**A table of density, maximum zone-centre phonon frequency without LO shift, longitudinal speed of sound and estimated Vickers hardness for crystals that contain indium**

All of the numbers in the following table come from calculations with PET-OMAD-S+D3(BJ), run in UPET. They give the density, maximum zone-centre phonon frequency without LO shift, longitudinal speed of sound and estimated Vickers hardness of 11 crystals that contain indium.

```
crystal              density (g/cm³)  max. phonon at Γ, no LO shift (cm⁻¹)  longitudinal speed of sound (km/s)  estimated Vickers hardness (GPa)
Ga4InSb5 (I-4m2)               5.818                                 224.5                                 3.8                               3.6
In4SbAs2P (P-42m)              5.632                                 301.1                                 4.0                               3.7
In2AsP (P-4m2)                 5.359                                 310.7                                 4.3                               4.2
In6SbAs4P (Pm)                 5.678                                 317.2                                 4.0                               3.6
InP (wurtzite)                 4.904                                 337.0                                 4.7                               4.6
AlIn4As5 (R3m)                 5.436                                 357.9                                 4.2                               4.0
Al3In2As5 (Imm2)               4.720                                 360.7                                 4.7                               4.5
Ga4InP5 (I-4m2)                4.439                                 377.7                                 5.5                               6.2
Ga3In2P5 (R3m)                 4.569                                 378.4                                 5.2                               5.5
AlGaInP3 (P3m1)                3.948                                 443.3                                 5.7                               5.5
Al2In4B2Sb3As5 (Pm)            5.516                                 578.6                                 4.4                               4.4
```

If we sort the table by longitudinal speed of sound, AlGaInP3 comes out on top with 5.7 km/s, and Ga4InSb5 sits at the bottom with 3.8 km/s. The estimated Vickers hardness and the longitudinal speed of sound generally go up together here: where the estimated Vickers hardness is higher, the longitudinal speed of sound is usually higher too. An exception can be found in Ga4InP5 and AlGaInP3. With 6.2 GPa, Ga4InP5 has a higher estimated Vickers hardness than AlGaInP3 with 5.5 GPa, yet its longitudinal speed of sound (5.5 km/s) is lower than the longitudinal speed of sound of AlGaInP3 (5.7 km/s).